# Point defects in crystals that contain tungsten compared by maximum shift of a host atom and defect formation energy

For 9 point defects in crystals that contain tungsten, maximum shift of a host atom and defect formation energy were calculated with r2SCAN+D3(BJ)-ATM in the unnamed plane-wave code and are tabulated below.

```
crystal,crystal structure,defect,max. shift of a host atom (Å),defect formation energy (eV)
Ta8W,I4/mmm,"N interstitial, cell of 28 atoms",0.4,-2.907
W2Mo2TeS7,P3m1,"Mo vacancy (site 1 of 2), cell of 35 atoms",0.3,6.433
WSeS,–,"Se vacancy, sheet, cell of 35 atoms",0.1,2.646
Sr2MgWO6,I4/m,"Mg vacancy, cell of 39 atoms",0.1,10.209
W2Mo2TeSe7,P3m1,"Se vacancy (site 5 of 7), cell of 35 atoms",0.1,3.427
W3MoS8,P-6m2,"S vacancy (site 1 of 4), cell of 47 atoms",0.0,3.524
WMo3S8,Pmm2,"S vacancy (site 1 of 4), cell of 23 atoms",0.0,3.407
Ti3WC4,R-3m,"W-on-Ti antisite (site 2 of 2), cell of 32 atoms",0.0,1.584
WMo3Se8,P-6m2,"W-on-Mo antisite (site 1 of 2), cell of 48 atoms",0.0,0.387
```

The Mg vacancy in Sr2MgWO6 has the highest defect formation energy (10.209 eV), the N interstitial in Ta8W the lowest (-2.907 eV). Sorting by defect formation energy reveals no consistent pattern in the maximum shift of a host atom.

Energies are given for neutral defects, referenced to the pure elements for exchanged atoms.